**Crystals that contain fluorine: density, mean nearest-neighbour distance and band gap**

Calculated quantities: density, mean nearest-neighbour distance and band gap. Set: 15 crystals that contain fluorine. Method: WC. Program: ABINIT 10.8.3. Mean atomic mass is listed for reference. It is determined by the formula and not by the calculations.

<table>
<tr><th>crystal</th><th>density (g/cm³)</th><th>mean nearest-neighbour distance (Å)</th><th>band gap (eV)</th><th>mean atomic mass (u)</th></tr>
<tr><td>KSrCO3F (P-6m2)</td><td>3.1</td><td>1.825</td><td>4.3</td><td>29.39</td></tr>
<tr><td>MgAgF3 (cubic perovskite)</td><td>5.2</td><td>2.121</td><td>1.9</td><td>37.83</td></tr>
<tr><td>KMgF3 (cubic perovskite)</td><td>3.1</td><td>2.165</td><td>7.1</td><td>24.08</td></tr>
<tr><td>RbMgF3 (cubic perovskite)</td><td>4.1</td><td>2.203</td><td>7.1</td><td>33.35</td></tr>
<tr><td>CsMgF3 (cubic perovskite)</td><td>4.8</td><td>2.268</td><td>6.9</td><td>42.84</td></tr>
<tr><td>CdF2 (fluorite)</td><td>6.4</td><td>2.331</td><td>2.9</td><td>50.14</td></tr>
<tr><td>CaF2 (fluorite)</td><td>3.3</td><td>2.345</td><td>7.4</td><td>26.02</td></tr>
<tr><td>BaCdF4 (R-3m)</td><td>5.6</td><td>2.385</td><td>3.8</td><td>54.29</td></tr>
<tr><td>BaHgF4 (R-3m)</td><td>6.8</td><td>2.445</td><td>2.2</td><td>68.99</td></tr>
<tr><td>SrF2 (fluorite)</td><td>4.4</td><td>2.492</td><td>7.1</td><td>41.87</td></tr>
<tr><td>CsBr2F (P4/mmm)</td><td>3.9</td><td>2.553</td><td>1.7</td><td>77.93</td></tr>
<tr><td>PbF2 (fluorite)</td><td>7.9</td><td>2.555</td><td>4.3</td><td>81.73</td></tr>
<tr><td>KF (rock salt)</td><td>2.5</td><td>2.665</td><td>6.2</td><td>29.05</td></tr>
<tr><td>BaF2 (fluorite)</td><td>5.0</td><td>2.666</td><td>6.9</td><td>58.44</td></tr>
<tr><td>CsF (rock salt)</td><td>4.7</td><td>2.987</td><td>5.4</td><td>75.95</td></tr>
</table>

Of all entries, PbF2 has the highest density, 7.9 g/cm³, and KF the lowest, 2.5 g/cm³. The data show a tendency for a higher mean atomic mass to go with a higher density. The tendency does not hold for CsBr2F compared with MgAgF3. Although the mean atomic mass of CsBr2F is higher (77.93 u against 37.83 u), its density, 3.9 g/cm³, is lower than the 5.2 g/cm³ of MgAgF3. CsBr2F has the heavier atoms, yet the lower density. This follows from its volume per atom of 33.124 Å³, compared with 12.025 Å³ for MgAgF3: the gain in volume exceeds the gain in mass. Of the crystals in the table, 3 contain potassium. Their mean density is 2.9 g/cm³, compared with 5.2 g/cm³ for the others.